Here we look at 6 iodine-doped crystals that contain tellurium. Their maximum gap near the Fermi level, substitution energy, change in volume per atom and distance to the site's neighbours were calculated with rVV10, using the unnamed plane-wave code, and are given in the table.

```json
[
  {"crystal": "BiSbTeSe2", "crystal structure": "R3m", "defect": "I-doped, cell of 35 atoms", "max. gap near the Fermi level (eV)": 0.3, "substitution energy (eV)": -0.38, "change in volume (%)": 1.180, "mean distance to neighbours (Å)": 3.3982},
  {"crystal": "GeAs2Te4", "crystal structure": "R-3m", "defect": "I-doped, cell of 28 atoms", "max. gap near the Fermi level (eV)": 0.3, "substitution energy (eV)": -0.36, "change in volume (%)": 2.099, "mean distance to neighbours (Å)": 3.1987},
  {"crystal": "Sc2GeSb2Te7", "crystal structure": "P3m1", "defect": "I-doped, cell of 36 atoms", "max. gap near the Fermi level (eV)": 0.6, "substitution energy (eV)": -0.35, "change in volume (%)": 0.865, "mean distance to neighbours (Å)": 3.0615},
  {"crystal": "SnSb2Te4", "crystal structure": "R-3m", "defect": "I-doped, cell of 28 atoms", "max. gap near the Fermi level (eV)": 0.3, "substitution energy (eV)": -0.18, "change in volume (%)": 1.496, "mean distance to neighbours (Å)": 3.2592},
  {"crystal": "Ge4TeSeS2", "crystal structure": "Pm", "defect": "I-doped, cell of 32 atoms", "max. gap near the Fermi level (eV)": 0.6, "substitution energy (eV)": 0.08, "change in volume (%)": -0.062, "mean distance to neighbours (Å)": 3.0568},
  {"crystal": "WMo3Te8", "crystal structure": "Pmm2", "defect": "I-doped, cell of 24 atoms", "max. gap near the Fermi level (eV)": 0.5, "substitution energy (eV)": 0.52, "change in volume (%)": 0.132, "mean distance to neighbours (Å)": 2.8260}
]
```

The largest change in volume per atom we found belongs to I-doped GeAs2Te4, at 2.099 %. The smallest belongs to I-doped Ge4TeSeS2, at -0.062 %. In general, the maximum gap near the Fermi level goes down as the change in volume per atom goes up, although not in every case. One case that goes against this is I-doped Sc2GeSb2Te7 compared with I-doped WMo3Te8. With a change in volume per atom of 0.865 % against 0.132 %, I-doped Sc2GeSb2Te7 has the larger change in volume per atom, but its maximum gap near the Fermi level of 0.6 eV is larger than the 0.5 eV of I-doped WMo3Te8.

The defects are neutral, and their energies refer to atoms exchanged with the pure elements.